Table of maximum shift of a host atom and outward shift of the neighbours for point defects in crystals that contain nitrogen

I ran PET-OMat-S calculations in UPET for 14 point defects in crystals that contain nitrogen. The table gives their maximum shift of a host atom and outward shift of the neighbours.

```
crystal,crystal structure,defect,max. shift of a host atom (Å),mean outward shift of neighbours (Å)
AlBN2,R3m,"B-on-Al antisite, cell of 28 atoms",0.195,-0.19
Nb3CN2,Immm,"C-on-N antisite, cell of 30 atoms",0.092,-0.07
ZrTiN2,R-3m,"Ti-on-Zr antisite, cell of 28 atoms",0.067,-0.05
Ge2SiN4,P2_1/m,"N vacancy (site 2 of 4), cell of 27 atoms",0.238,-0.05
TiPN3,Amm2,"N vacancy (next to 2 P), cell of 29 atoms",0.270,-0.05
Al2GaN3,P6_3mc,"N vacancy (next to 1 Al and 3 Ga), cell of 47 atoms",0.101,-0.02
YSc3In2N6,Pmm2,"N vacancy (site 5 of 6), cell of 23 atoms",0.176,-0.01
Ta6CN2,P312,"N vacancy (site 2 of 2), cell of 26 atoms",0.039,0.01
Hf3InN4,Pm-3m,"N vacancy (next to 6 Hf), cell of 31 atoms",0.025,0.02
YSc2InN4,I4/mmm,"N vacancy (next to 1 In, 4 Sc and 1 Y), cell of 31 atoms",0.310,0.03
ZrHfN2,P-6m2,"Zr vacancy, cell of 47 atoms",0.080,0.08
Sc2AlN3,P-3m1,"Al vacancy, cell of 47 atoms",0.118,0.11
Si3N4,I-43d,"Si vacancy, cell of 27 atoms",0.180,0.16
Y3Sc4GaN8,Pmmm,"Sc vacancy, cell of 31 atoms",0.301,0.20
```

The largest outward shift of the neighbours belongs to the Sc vacancy in Y3Sc4GaN8, with 0.20 Å. The smallest belongs to the B-on-Al antisite in AlBN2, with −0.19 Å. Sorting by maximum shift of a host atom doesn't bring the outward shift of the neighbours into any clear order. 4 crystals in the table contain scandium. Their mean outward shift of the neighbours is 0.08 Å, against −0.02 Å for the others.